# Calculated values of minimum direct gaps for crystals that contain lead

The minimum direct gaps shown in the table for 6 crystals that contain lead are not measured but computed, using PBE+SOC as implemented in VASP 6.6.1. Before these calculations, the crystal structures had been relaxed with a different method, namely PBE. While the other values are calculated, the mean atomic mass simply follows from the chemical formula of each crystal.

| crystal | structure | minimum direct gap (eV) | mean atomic mass (u) |
|---|---|---|---|
| CsPbI3 | cubic perovskite | 0.4 | 144 |
| Hg2Pb2Se3S | Pm | 0.5 | 136 |
| CsPbBr3 | cubic perovskite | 0.7 | 116 |
| Cd2Pb2Se3S | Pm | 0.5 | 114 |
| Zn2Pb2Se3S | Pm | 0.6 | 102 |
| PbTiO3 | Amm2 | 2.5 | 61 |

A general trend links the two properties, in that a higher mean atomic mass usually comes with a smaller minimum direct gap. A counterexample is provided by CsPbBr3, whose mean atomic mass of 116 u is higher than the 114 u of Cd2Pb2Se3S, while its minimum direct gap (0.7 eV) is nevertheless larger than the 0.5 eV of Cd2Pb2Se3S. The 3 crystals that contain sulfur have a mean minimum direct gap of 0.5 eV, compared with 1.2 eV for the remaining ones.